### Bulk modulus, Young's modulus and maximum zone-centre phonon frequency without LO shift of crystals of space group Imma

Here we compare 13 crystals of space group Imma by their bulk modulus, Young's modulus and maximum zone-centre phonon frequency without LO shift. All values come from calculations with SevenNet-l3i5 in SevenNet 0.13.0. Calculations of this kind do not show whether all of these crystals can be made, and some of them exist only on paper.

| crystal | bulk modulus (GPa) | Young's modulus (GPa) | max. phonon at Γ, no LO shift (cm⁻¹) |
|---|---|---|---|
| CdAl2O4 | 187 | 200 | 700.5 |
| MgZnSnO4 | 139 | 138 | 654.6 |
| TiMoN | 228 | 235 | 604.1 |
| Al2CuS2O2 | 101 | 111 | 584.5 |
| RbTeSeO6 | 102 | 169 | 544.5 |
| CsTeSeO6 | 101 | 169 | 538.4 |
| MnCoIr | 160 | 207 | 423.4 |
| CoIrMo | 262 | 281 | 369.3 |
| MgZnNi | 103 | 112 | 333.9 |
| TiCoIr | 203 | 168 | 326.1 |
| TaCoIr | 303 | 240 | 322.6 |
| MgZnPd | 103 | 90 | 312.4 |
| MgZnPt | 121 | 98 | 290.6 |

Of all entries, CoIrMo has the highest Young's modulus, at 281 GPa, and MgZnPd the lowest Young's modulus, at 90 GPa. In most cases, a crystal with a higher bulk modulus also shows a higher Young's modulus. MgZnPt runs against this tendency: its bulk modulus is higher than that of CsTeSeO6 (121 GPa against 101 GPa), yet its Young's modulus is lower (98 GPa against 169 GPa). MgZnSnO4 and RbTeSeO6 also break the tendency: MgZnSnO4 has the higher bulk modulus, 139 GPa against 102 GPa, but its Young's modulus of 138 GPa is lower than the 169 GPa of RbTeSeO6. If we average over the 4 crystals that contain magnesium, we obtain a Young's modulus of 110 GPa. The remaining crystals give 198 GPa. When one element moves down its group and the rest stays the same, the Young's modulus changes direction along the way: MgZnNi 112 GPa, MgZnPd 90 GPa, MgZnPt 98 GPa.